### On the maximum gap near the Fermi level and maximum atomic spin moment of point defects in crystals that contain oxygen

Here we turn to 9 point defects in crystals that contain oxygen. Their maximum gap near the Fermi level and maximum atomic spin moment, as listed in the table, come from calculations with TASK performed in VASP. Relaxation of the crystal structures had been carried out with r2SCAN before the present calculations.

```
crystal	crystal structure	defect	max. gap near the Fermi level (eV)	max. spin moment of an atom (μB)
MgZnAl2Ga2O8	Imm2	Mg-on-Ga antisite, cell of 28 atoms	5.7	0.1
In2Si2O7	Fd-3m	As-doped, cell of 44 atoms	1.7	0.2
SiGeN2O	Cc	25% Ga	4.8	0.3
Ba2TiSnO6	Fm-3m	4.17% P	1.8	0.4
WO3	P6/mmm	11.1% Pt	0.8	0.6
In2O3	R-3c	V-doped, cell of 40 atoms	2.6	2.0
LiTaO3	R3c	Co-doped, cell of 40 atoms	1.5	2.7
Bi2SeO2	I4/mmm	Cr-doped, cell of 25 atoms	1.6	3.3
Cu2O	Pn-3m	Cr-doped, cell of 24 atoms	0.5	4.1
```

The largest maximum gap near the Fermi level in the table, 5.7 eV, belongs to the Mg-on-Ga antisite in MgZnAl2Ga2O8, whereas Cr-doped Cu2O has the smallest, 0.5 eV. Crystals with a larger maximum gap near the Fermi level tend to have a smaller maximum atomic spin moment. Counter to this trend, the maximum gap near the Fermi level of V-doped In2O3 (2.6 eV) is larger than that of As-doped In2Si2O7 (1.7 eV), and yet the maximum atomic spin moment of V-doped In2O3 (2.0 μB) is larger than that of As-doped In2Si2O7 (0.2 μB).